Calculations with revPBE+D3(BJ) in CP2K were carried out for 11 crystals that contain calcium, and the resulting density, volume per atom and band gap are collected in the table. No calculation is needed for the mean atomic mass, which is fixed by the formula of each crystal.

```
crystal               mean atomic mass (u)  density (g/cm³)  volume per atom (Å³)  band gap (eV)
Ba2CaPbO (P4/mmm)                      108             5.92                30.195          0.000
CaGe2Sn2 (P-3m1)                        85             5.59                25.129          0.000
CaTe (rock salt)                        84             4.57                30.483          1.467
Ba3Ca3AlBiO2 (P-4m2)                    80             4.82                27.552          0.000
SrCa (Pmmm)                             64             2.30                46.189          0.000
SrCa (P4/mmm)                           64             2.28                46.465          0.000
Ca4SbBr2N (I-4m2)                       57             3.67                25.791          1.674
CaAl2Ge2 (P-3m1)                        48             3.87                20.551          0.000
CaO (rock salt)                         28             3.36                13.845          3.761
CaF2 (fluorite)                         26             3.08                14.033          7.346
Na2CaOF2 (P4/mmm)                       23             2.28                16.971          2.453
```

- A larger volume per atom mostly goes together with a smaller band gap in this table.
- An exception is found for CaTe and CaGe2Sn2: CaTe has the larger volume per atom of the two (30.483 Å³ against 25.129 Å³), yet its band gap is larger (1.467 eV against 0.000 eV).
- Although the volume per atom is nearly equal for CaO (13.845 Å³) and CaF2 (14.033 Å³), their band gap differs clearly: 3.761 eV against 7.346 eV.
- The smallest volume per atom is obtained for CaO (13.845 Å³) and the largest volume per atom for SrCa (P4/mmm) (46.465 Å³).